**Calculated values of maximum zone-centre phonon frequency without LO shift, density, elastic constant C12 and Fermi velocity for crystals that contain palladium**

Calculations with PBEsol, performed in VASP 6.6.1, yield the maximum zone-centre phonon frequency without LO shift, density, elastic constant C12 and Fermi velocity of the 12 crystals that contain palladium listed below.

| crystal | structure | max. phonon at Γ, no LO shift (cm⁻¹) | density (g/cm³) | C12 (GPa) | mean Fermi velocity (×10⁵ m/s) |
|---|---|---|---|---|---|
| Mg3Pd | Cu3Au type | 324.9 | 4.143 | 58.77 | 9.935 |
| ScAlPd2 | Heusler | 271.7 | 7.542 | 128.31 | 6.353 |
| CuPd2Ge | Heusler | 196.1 | 10.597 | 180.31 | 7.316 |
| Mg2Pd | antifluorite | 261.1 | 4.219 | 43.46 | 10.100 |
| MgAgPdSn | F-43m | 222.8 | 8.480 | 97.04 | 10.808 |
| PdPtSe2 | P-3m1 | 179.8 | 10.513 | 140.08 | 4.744 |
| ScPdSn | half-Heusler | 210.5 | 7.087 | 79.74 | 3.352 |
| LuPd2Pb | Heusler | 122.6 | 13.039 | 107.19 | 6.253 |
| CuAgPdGe | F-43m | 172.5 | 10.012 | 139.29 | 7.264 |
| PdGeO2 | P4/mmm | 619.1 | 7.263 | 164.37 | 4.038 |
| AuPd2Sn | P4/mmm | 177.4 | 13.336 | 135.72 | 4.453 |
| HfPd2 | I4/mmm | 193.0 | 13.197 | 195.88 | 4.294 |

The elastic constant C12 and the density tend to rise together across the table. Of PdGeO2 and LuPd2Pb, it is PdGeO2 that has the higher elastic constant C12 (164.37 GPa, against 107.19 GPa for LuPd2Pb). Its density, however, is lower: 7.263 g/cm³ against 13.039 g/cm³. A mean elastic constant C12 of 66.42 GPa is found for the 3 crystals that contain magnesium, and one of 141.21 GPa for the rest.